Let's look at 9 crystals of space group Pbam. We use VASP 6.6.1 with PBE+U to calculate their volume per atom and maximum atomic spin moment, and the table sums them up.

```
crystal       volume per atom (Å³)  max. spin moment of an atom (μB)
Ga2In2Ni2O9                  13.88                               1.5
Ga2Ni2Sb2O9                  13.58                               1.6
V4Bi2O9                      14.53                               1.9
Sr2Mn2O5                     13.26                               3.8
Al2Fe2Co2O9                  11.91                               4.2
Al2Fe2As2O9                  12.80                               4.3
Mn2Rh2Bi2O9                  13.92                               4.3
Sr3Eu2Sn2As6                 29.44                               6.7
GdCrB4                        9.99                               6.9
```

Maximum atomic spin moment goes up and down with no clear relation to volume per atom in these crystals. For Ga2In2Ni2O9 we find a volume per atom of 13.88 Å³ and a maximum atomic spin moment of 1.5 μB. For Mn2Rh2Bi2O9 the volume per atom is about the same, 13.92 Å³, but the maximum atomic spin moment is clearly different, 4.3 μB. The volume per atom runs from 9.99 Å³ for GdCrB4 up to 29.44 Å³ for Sr3Eu2Sn2As6.